**On the minimum direct gaps of crystals of four elements**

The table below lists the minimum direct gaps of 6 crystals of four elements, as calculated with PBE0 in the unnamed plane-wave code. The crystal structures had been relaxed with rVV10 before these calculations were made. The mean atomic mass did not come from the calculations. It was obtained directly from the formula of each crystal.

| crystal | minimum direct gap (eV) | mean atomic mass (u) |
|---|---|---|
| SnBiSbTe4 (R3m) | 1.07 | 137 |
| WMo3Te6Se2 (Imm2) | 1.70 | 116 |
| W3MoTeSe7 (Cm) | 2.33 | 111 |
| SnBiSbSe4 (R3m) | 0.94 | 109 |
| Ga2B2AsN3 (Pmm2) | 2.50 | 35 |
| Al2B2AsN3 (Pmm2) | 2.63 | 24 |

On the whole, where the minimum direct gap was larger, the mean atomic mass was lower. This tendency did not hold for WMo3Te6Se2 and SnBiSbSe4. Although WMo3Te6Se2 had the larger minimum direct gap (1.70 eV against 0.94 eV), its mean atomic mass of 116 u was higher than the 109 u of SnBiSbSe4. No crystal in the table exceeded Al2B2AsN3 in minimum direct gap (2.63 eV), and none fell below SnBiSbSe4 (0.94 eV).